**Computed defect formation energy, maximum shift of a host atom, outward shift of the neighbours and density of states near the Fermi level for point defects in crystals that contain hafnium**

The table lists the defect formation energy, maximum shift of a host atom, outward shift of the neighbours and density of states near the Fermi level of 6 point defects in crystals that contain hafnium, calculated with PBEsol in the unnamed plane-wave code.

| crystal | crystal structure | defect | defect formation energy (eV) | max. shift of a host atom (Å) | mean outward shift of neighbours (Å) | DOS within 0.4 eV of the Fermi level (states/eV per atom) |
|---|---|---|---|---|---|---|
| Hf2Ti2C3N | R-3m | Hf vacancy, cell of 31 atoms | 8.8 | 0.071 | 0.1 | 0.3 |
| HfN | NiAs type | Hf vacancy, cell of 35 atoms | 0.2 | 0.098 | 0.1 | 0.2 |
| ZrHfV4 | F-43m | V vacancy, cell of 23 atoms | 2.1 | 0.207 | -0.2 | 1.6 |
| Hf3TiN4 | C2/m | N vacancy (site 4 of 5), cell of 47 atoms | 3.3 | 0.073 | 0.0 | 0.4 |
| HfMo2 | cubic Laves | Hf vacancy, cell of 23 atoms | 5.8 | 0.010 | 0.0 | 0.8 |
| ZrHfN2 | P-6m2 | Hf vacancy, cell of 47 atoms | 4.3 | 0.090 | 0.1 | 0.3 |

Among these crystals, the V vacancy in ZrHfV4 has the largest maximum shift of a host atom (0.207 Å) and the Hf vacancy in HfMo2 the smallest maximum shift of a host atom (0.010 Å). A larger maximum shift of a host atom is, for most entries, accompanied by a lower defect formation energy. Compared with the Hf vacancy in HfMo2, the Hf vacancy in Hf2Ti2C3N combines a larger maximum shift of a host atom (0.071 Å versus 0.010 Å) with a higher defect formation energy (8.8 eV versus 5.8 eV), contrary to the tendency stated above. The defects are neutral, and their energies refer to atoms exchanged with the pure elements.